The band gap and effective electron mass of 10 crystals of space group Pmm2 were computed in SIESTA at the LDA level and are listed here. All calculations use structures previously relaxed with r2SCAN. No calculation enters the mean atomic mass, which the formula alone fixes. LDA usually gives band gaps below the measured values.

```json
[
  {"crystal": "Zn2Cd4Te5Se", "band gap (eV)": 0.54, "mean atomic mass (u)": 108, "electron mass (mₑ)": 0.05},
  {"crystal": "Mg2ZnHgTe3S", "band gap (eV)": 0.58, "mean atomic mass (u)": 91, "electron mass (mₑ)": 0.10},
  {"crystal": "MnCd3Te4", "band gap (eV)": 0.80, "mean atomic mass (u)": 113, "electron mass (mₑ)": 0.11},
  {"crystal": "Al2SbAs", "band gap (eV)": 0.91, "mean atomic mass (u)": 63, "electron mass (mₑ)": 0.14},
  {"crystal": "Zr2SnPbO6", "band gap (eV)": 1.48, "mean atomic mass (u)": 60, "electron mass (mₑ)": 0.37},
  {"crystal": "BaZr2PbO6", "band gap (eV)": 3.19, "mean atomic mass (u)": 62, "electron mass (mₑ)": 0.66},
  {"crystal": "Ba3ZrTi2O9", "band gap (eV)": 2.04, "mean atomic mass (u)": 50, "electron mass (mₑ)": 0.67},
  {"crystal": "Zr3HfO8", "band gap (eV)": 3.99, "mean atomic mass (u)": 48, "electron mass (mₑ)": 0.77},
  {"crystal": "CaZr2PbO6", "band gap (eV)": 3.21, "mean atomic mass (u)": 53, "electron mass (mₑ)": 0.93},
  {"crystal": "TaVO5", "band gap (eV)": 0.81, "mean atomic mass (u)": 45, "electron mass (mₑ)": 2.03}
]
```

Of all entries, Zr3HfO8 reaches the largest band gap (3.99 eV) and Zn2Cd4Te5Se the smallest (0.54 eV). Where the band gap is larger, the effective electron mass is usually larger too. BaZr2PbO6 and TaVO5 run against this tendency: BaZr2PbO6 has the larger band gap (3.19 eV against 0.81 eV), yet its effective electron mass is smaller, 0.66 mₑ against 2.03 mₑ. Of the crystals listed, 5 contain zirconium. Their mean band gap is 2.78 eV, while that of the others is 0.73 eV. MnCd3Te4 and TaVO5 match closely in band gap (0.80 eV, 0.81 eV) yet not in effective electron mass (0.11 mₑ, 2.03 mₑ).